## Data set: work function and density of states near the Fermi level of films with (100) faces

We calculate the work function and density of states near the Fermi level of 16 films with (100) faces with PBE, running GPAW 26.7.0, and collect the results in this table.

| crystal | crystal structure | film | work function (eV) | DOS within 0.2 eV of the Fermi level (states/eV per atom) |
|---|---|---|---|---|
| TiW2(100) | C2/m | 3.9 Å | 3.869 | 1.356 |
| YSi(100) | Cmcm | 8.6 Å | 3.691 | 0.873 |
| TiAg(100) | P4/nmm | 10.2 Å | 3.620 | 0.825 |
| CoSbS(100) | Pmn2_1 | 7.3 Å | 4.792 | 0.773 |
| TaMnSi4(100) | C2/m | 3.9 Å | 4.422 | 0.749 |
| TiNiSi(100) | Pnma | 12.3 Å | 4.692 | 0.601 |
| W3P2N(100) | – | 9 Å, N at the surface | 4.684 | 0.584 |
| Mo3B2(100) | P4/mbm | 12.0 Å | 4.422 | 0.565 |
| Co2NiSi6(100) | I4/mmm | 7.6 Å | 4.984 | 0.538 |
| Ta3B2(100) | – | 9 Å, Ta at the surface | 4.172 | 0.525 |
| WP2(100) | C2/m | 11.2 Å | 4.680 | 0.464 |
| WMoSi4(100) | Cmmm | 11.4 Å | 4.229 | 0.458 |
| PdPtSn8(100) | C222 | 9.8 Å | 4.197 | 0.401 |
| LiAl3(100) | I4/mmm | 10.1 Å | 4.035 | 0.397 |
| Ni2Sb3P(100) | – | 10 Å, P at the surface | 4.937 | 0.373 |
| LaCuSbO(100) | P4/nmm | 6.1 Å | 2.388 | 0.114 |

In these data, the density of states near the Fermi level does not follow the work function in any clear way.